Comparison of lattice parameter a, band gap and density across crystals of space group P3_221

Below are the lattice parameter a, band gap and density of 8 crystals of space group P3_221. Every value was computed with PBE+D3(BJ) using CP2K 2026.2.

<table>
<tr><th>crystal</th><th>a (Å)</th><th>band gap (eV)</th><th>density (g/cm³)</th></tr>
<tr><td>Se</td><td>4.052</td><td>0.4</td><td>5.4</td></tr>
<tr><td>Te</td><td>4.377</td><td>0.0</td><td>6.5</td></tr>
<tr><td>AlPO4</td><td>4.892</td><td>5.8</td><td>2.7</td></tr>
<tr><td>AlAsO4</td><td>4.969</td><td>3.8</td><td>3.4</td></tr>
<tr><td>AlSbO4</td><td>5.104</td><td>2.4</td><td>4.0</td></tr>
<tr><td>GeS2</td><td>5.786</td><td>1.7</td><td>3.4</td></tr>
<tr><td>GeSe2</td><td>6.064</td><td>0.8</td><td>4.9</td></tr>
<tr><td>GeTe2</td><td>6.372</td><td>0.0</td><td>5.9</td></tr>
</table>

There is no clear trend linking the band gap to the lattice parameter a in this set. The mean lattice parameter a is 6.074 Å for the 3 crystals that contain germanium and 4.679 Å for all the others.

In AlPO4 4.892 Å, AlAsO4 4.969 Å, AlSbO4 5.104 Å, where only one element moves down its group of the periodic table, the lattice parameter a goes up each time. In this set, Se has the smallest lattice parameter a, at 4.052 Å, and GeTe2 the largest lattice parameter a, at 6.372 Å.